Band gaps of crystals that contain potassium

The band gaps of 7 crystals that contain potassium are shown below. They were computed with VASP 6.6.1 at the optB86b-vdW level. Structure relaxation was done earlier, with r2SCAN. The column for mean atomic mass is taken from the formula of each crystal. It is not a calculated result.

| crystal | band gap (eV) | mean atomic mass (u) |
|---|---|---|
| KClO3 (P2_1/m) | 5.54 | 24.51 |
| KScTi2O6 (Amm2) | 2.47 | 27.58 |
| Rb2KScF6 (I4/m) | 6.76 | 36.90 |
| K2AgSbBr6 (Fm-3m) | 0.76 | 78.72 |
| KIn9Co2 (P6/mmm) | 0.00 | 99.20 |
| Cs2KAlI6 (Fm-3m) | 1.79 | 109.33 |
| K2Au3 (Immm) | 0.00 | 133.82 |

Most crystals with a higher mean atomic mass show a smaller band gap. The tendency does not hold for Rb2KScF6 and KClO3. The mean atomic mass of Rb2KScF6 is higher: 36.90 u against 24.51 u. But its band gap is larger: 6.76 eV against 5.54 eV.